**Selected point defects in crystals that contain oxygen and their calculated maximum gap near the Fermi level and substitution energy**

Listed below are 10 point defects in crystals that contain oxygen together with their maximum gap near the Fermi level and substitution energy. These quantities were computed with r2SCAN+D3(BJ)-ATM, and the calculations were run in the unnamed plane-wave code.

```
crystal   crystal structure                      defect  max. gap near the Fermi level (eV)  substitution energy (eV)
Y2O3                   C2/m  Ge-doped, cell of 45 atoms                               1.793                     10.17
Ca2Ta2O7              Fd-3m  Se-doped, cell of 44 atoms                               2.071                      6.13
ScTaO4                 P2/c  Re-doped, cell of 24 atoms                               2.088                      5.95
ScVO4                I4_1/a  Bi-doped, cell of 24 atoms                               2.310                      6.58
GeO2                   Pbcn  In-doped, cell of 24 atoms                               2.510                      2.70
MgO               rock salt  Re-doped, cell of 54 atoms                               3.408                      8.11
Sc2Ge2O7               C2/m  In-doped, cell of 33 atoms                               3.484                      3.68
Sr3V2O8                R-3m  Lu-doped, cell of 26 atoms                               3.513                      1.04
ZrO2                 P2_1/c  In-doped, cell of 48 atoms                               4.027                      8.24
CaO               rock salt   H-doped, cell of 54 atoms                               4.245                      6.70
```

The maximum gap near the Fermi level does not follow the substitution energy in any recognizable way across the crystals listed. With substitution energies of 6.58 eV and 6.70 eV, Bi-doped ScVO4 and H-doped CaO are nearly alike in this respect. Their maximum gaps near the Fermi level, however, are 2.310 eV and 4.245 eV respectively. The defects are treated as neutral, and their energies refer to the exchange of atoms with the pure elements.